The table below lists density, elastic constant C12 and elastic constant C44 for 6 crystals that contain aluminium. All values were calculated with PET-OMAD-S in UPET.

| crystal | structure | density (g/cm³) | C12 (GPa) | C44 (GPa) |
|---|---|---|---|---|
| Al4AsP3 | R3m | 2.7 | 52 | 35.84 |
| AlBN2 | P3m1 | 3.3 | 168 | 123.31 |
| Al2GaPN2 | P3m1 | 3.7 | 89 | 62.57 |
| Al2CuGeC | P3m1 | 4.6 | 134 | 26.09 |
| AlGa5Bi6 | P3m1 | 7.1 | 30 | 14.99 |
| AlWMo2 | P4_2/mmc | 11.2 | 121 | 110.10 |

The elastic constant C44 and the elastic constant C12 broadly rise together: where the elastic constant C44 is higher, the elastic constant C12 is mostly higher. An exception appears for Al2GaPN2 and Al2CuGeC, where Al2GaPN2 has the higher elastic constant C44 (62.57 GPa against 26.09 GPa) but a lower elastic constant C12 (89 GPa against 134 GPa).